# A comparison of density and mean nearest-neighbour distance for crystals that contain oxygen

This table gives calculated values of the density and mean nearest-neighbour distance for 16 crystals that contain oxygen, with every calculation done in SevenNet at the SevenNet-l3i5 level.

```
crystal      structure  density (g/cm³)  mean nearest-neighbour distance (Å)
SrCaNb2O6         Imm2            5.154                                2.140
SrTi2SnO6          R32            5.403                                2.099
ScAlO3             R32            3.853                                1.972
SrTiAl2O6          R32            4.604                                1.913
ScNbO4            P2/c            4.621                                1.970
BaPbSO5             Cm            5.317                                1.817
GaPb2BiO6        Fm-3m            9.433                                2.187
MgAlGa3CdO8        R3m            5.334                                1.989
Sr2NbInO6       P4/mmm            5.574                                2.176
YNbO4             P2/c            5.369                                1.996
MgZn2O3         I4/mmm            5.601                                2.148
BaSrMn2O6     P6_3/mmc            5.525                                2.119
BaSrTi2O6           Cm            5.348                                2.053
Ba2TiMoO6        Fm-3m            6.264                                2.189
Sn2CO             R-3m            7.344                                2.436
TlClO4           F-43m            4.282                                1.768
```

In most cases, the crystals with a higher density are also the ones whose mean nearest-neighbour distance is larger, so the two properties tend to rise together. One exception can be seen when comparing YNbO4 with SrCaNb2O6. Although YNbO4 has the higher density (5.369 g/cm³ against 5.154 g/cm³), its mean nearest-neighbour distance of 1.996 Å is smaller than that of SrCaNb2O6, which is 2.140 Å. Another case that goes against the trend involves BaPbSO5 and ScAlO3, where the density of BaPbSO5 (5.317 g/cm³) is higher than that of ScAlO3 (3.853 g/cm³), while the mean nearest-neighbour distance of BaPbSO5, at 1.817 Å, is smaller than that of ScAlO3, at 1.972 Å.